**Table of estimated Vickers hardness and density for crystals of space group Cm that contain phosphorus**

Calculated values of estimated Vickers hardness and density for 10 crystals of space group Cm that contain phosphorus follow. Method: PET-OMAD-S. Program: UPET.

```
crystal        estimated Vickers hardness (GPa)  density (g/cm³)
Al8AsP7                                    5.47              2.5
Al5AsP4                                    6.22              2.6
Al2InAsP2                                  5.28              3.7
Al5GaInAs6P                                5.26              4.1
AlGaSbP                                    5.02              4.3
Ga5AsP4                                    6.65              4.4
Al2GaIn3As3P3                              4.88              4.5
Al3In3As5P                                 4.49              4.6
In5AsP4                                    4.58              4.9
GaIn5As3P3                                 4.30              5.1
```

The highest estimated Vickers hardness belongs to Ga5AsP4 (6.65 GPa), the lowest estimated Vickers hardness to GaIn5As3P3 (4.30 GPa). Estimated Vickers hardness and density tend to run opposite ways: a higher estimated Vickers hardness mostly means a lower density. The tendency fails for Ga5AsP4 compared with Al2InAsP2: estimated Vickers hardness 6.65 GPa against 5.28 GPa, yet density 4.4 g/cm³ against 3.7 g/cm³, so its density is higher despite its higher estimated Vickers hardness. Of the crystals, 6 contain indium. Their mean estimated Vickers hardness is 4.80 GPa, against 5.84 GPa for the rest. The estimated Vickers hardness shows no steady trend down the group: Al5AsP4 6.22 GPa, Ga5AsP4 6.65 GPa, In5AsP4 4.58 GPa.